### Calculated values of mean nearest-neighbour distance and density for crystals of two elements

We calculated the mean nearest-neighbour distance and density of 10 crystals of two elements with MACE-MPA-0 as implemented in MACE, and the values are collected in the table. The mean atomic mass in the table was obtained from the chemical formula and was not a result of the calculations.

| crystal | structure | mean nearest-neighbour distance (Å) | mean atomic mass (u) | density (g/cm³) |
|---|---|---|---|---|
| LaAg | CsCl type | 3.3186 | 123.4 | 7.282 |
| HfSe2 | fluorite | 2.8386 | 112.1 | 7.932 |
| BiP | wurtzite | 2.7699 | 120.0 | 6.355 |
| TiW | CsCl type | 2.7426 | 115.9 | 12.114 |
| TiCu | R-3m | 2.7283 | 55.7 | 6.380 |
| CuIr | R-3m | 2.6515 | 127.9 | 15.867 |
| MnFe3 | Fm-3m | 2.4464 | 55.6 | 8.194 |
| CoAs | NiAs type | 2.4138 | 66.9 | 8.016 |
| VP | P6_3/mmc | 2.3462 | 41.0 | 5.125 |
| SnO2 | P6_422 | 1.9512 | 50.2 | 3.634 |

Of the crystals in the table, LaAg had the largest mean nearest-neighbour distance (3.3186 Å) and SnO2 the smallest mean nearest-neighbour distance (1.9512 Å). When the crystals were compared pairwise, the one with the larger mean nearest-neighbour distance usually also had the higher mean atomic mass. Compared with CuIr, HfSe2 had a larger mean nearest-neighbour distance (2.8386 Å against 2.6515 Å) but a lower mean atomic mass (112.1 u against 127.9 u), contrary to the trend.